Computed surface energy and mean nearest-neighbour distance for films with (11-20) faces

The table lists the surface energy and mean nearest-neighbour distance of 8 films with (11-20) faces, all calculated with MACE-MPA-0 in MACE.

| crystal | crystal structure | film | surface energy (J/m²) | mean nearest-neighbour distance (Å) |
|---|---|---|---|---|
| Ge2SnTeSe2(11-20) | P3m1 | 4.2 Å | 0.2 | 2.671 |
| Mg2SeS(11-20) | R3m | 4.1 Å | 0.4 | 2.423 |
| La2AgIrSb2(11-20) | R3m | 9.5 Å | 0.7 | 2.755 |
| AlAgAu(11-20) | R3m | 4.4 Å | 0.9 | 2.562 |
| LaLuCO(11-20) | R3m | 3.6 Å | 0.9 | 2.198 |
| CoPd(11-20) | WC type | 7.9 Å | 1.6 | 2.450 |
| NiCu(11-20) | R-3m | 3.7 Å | 2.0 | 2.422 |
| ZrHfN2(11-20) | P-6m2 | 7.9 Å | 2.2 | 2.181 |

Crystals with a larger mean nearest-neighbour distance mostly have a lower surface energy. An exception is AlAgAu(11-20) against Mg2SeS(11-20): AlAgAu(11-20) has the larger mean nearest-neighbour distance of the two (2.562 Å against 2.423 Å), yet its surface energy of 0.9 J/m² is higher than that of Mg2SeS(11-20) (0.4 J/m²). LaLuCO(11-20) and ZrHfN2(11-20) have nearly the same mean nearest-neighbour distance (2.198 Å and 2.181 Å) but clearly different surface energies: 0.9 J/m² and 2.2 J/m².